# Band gap and volume per atom in a set of crystals of space group Pmmn

The following table contains calculated values: the band gap and volume per atom of 10 crystals of space group Pmmn, obtained with PBE+D3(BJ) in VASP 6.6.1.

```
crystal,band gap (eV),volume per atom (Å³)
ZrBrN,1.81,21.382
TiPBr,0.00,21.373
NbWSe4,0.00,20.445
CaMgF4,6.58,11.846
CuTe,0.00,21.294
NbWS4,0.00,18.033
Ta2Se5,0.47,31.144
ZrNCl,1.84,19.547
TiBrO,0.00,17.698
TiBrN,0.58,18.098
```

No clear connection between the band gap and the volume per atom can be seen among these crystals.

Band gaps calculated with PBE+D3(BJ) are usually smaller than measured ones.